## Computed volume per atom and density for crystals of space group P3m1

For 12 crystals of space group P3m1, I ran GFN1-xTB calculations in tblite 0.8.0 and collected the volume per atom and density in the table below. The mean atomic mass follows from the formula alone and was not computed.

```
crystal,mean atomic mass (u),volume per atom (Å³),density (g/cm³)
Si9Ge2PbC12,31.2,11.8,4.4
Si3Ge2C3,33.2,14.8,3.7
CuAgBr2,82.8,27.7,5.0
W4Se3S5,94.4,17.6,8.9
ScB5N6,15.3,10.0,2.5
Ge7SnC4,56.3,16.5,5.7
Ga3InAsP3,61.5,23.4,4.4
Ga5InAs5P,72.4,23.9,5.0
Al5GaP6,32.5,21.6,2.5
GaB5AsN5,22.4,9.5,3.9
SiGe6Sn5,88.1,27.5,5.3
Si4GeSnC2,41.0,17.3,3.9
```

There is a tendency for the density to be higher where the mean atomic mass is higher. The trend breaks for CuAgBr2 and Ge7SnC4. Although CuAgBr2 has the higher mean atomic mass of the two (82.8 u and 56.3 u), its density is lower, at 5.0 g/cm³ against 5.7 g/cm³. CuAgBr2 is less dense than Ge7SnC4 even though its atoms are heavier. The reason is the volume per atom: 27.7 Å³ for CuAgBr2 against 16.5 Å³ for Ge7SnC4. Density is mean atomic mass divided by volume per atom, so the extra volume more than cancels the extra mass. A further exception is Si3Ge2C3 compared with Si9Ge2PbC12. Its mean atomic mass is higher (33.2 u vs. 31.2 u), while its density is lower (3.7 g/cm³ vs. 4.4 g/cm³). The volume per atom explains why Si3Ge2C3 ends up less dense than Si9Ge2PbC12 despite its heavier atoms: 14.8 Å³ versus 11.8 Å³. With density equal to mean atomic mass over volume per atom, the larger volume decides the comparison.